Computed effective hole mass, band gap and effective electron mass across single layers

The table lists effective hole mass, band gap and effective electron mass for 7 single layers, all calculated with PBEsol in FLEUR. Before these runs the structures were relaxed with a different method, PBE.

```
crystal    hole mass (mₑ)  band gap (eV)  electron mass (mₑ)
PtO2                2.451           1.67                1.53
ZrTiPtS6            0.426           0.88                1.38
ZrHf2TiS8           0.222           0.64                0.53
SbI3                1.661           2.19                0.48
ZrSeS               0.202           0.68                0.43
YSnSbTe4            0.214           0.60                0.22
In2SeS              4.404           1.45                0.21
```

Of all entries, SbI3 shows the largest band gap (2.19 eV) and YSnSbTe4 the smallest (0.60 eV). There is a general tendency here for a larger effective hole mass to go with a larger band gap. Compare In2SeS with SbI3: In2SeS has the larger effective hole mass (4.404 mₑ against 1.661 mₑ) but the smaller band gap (1.45 eV against 2.19 eV). Mean band gap: 0.73 eV for the 3 crystals that contain zirconium, 1.48 eV for the rest.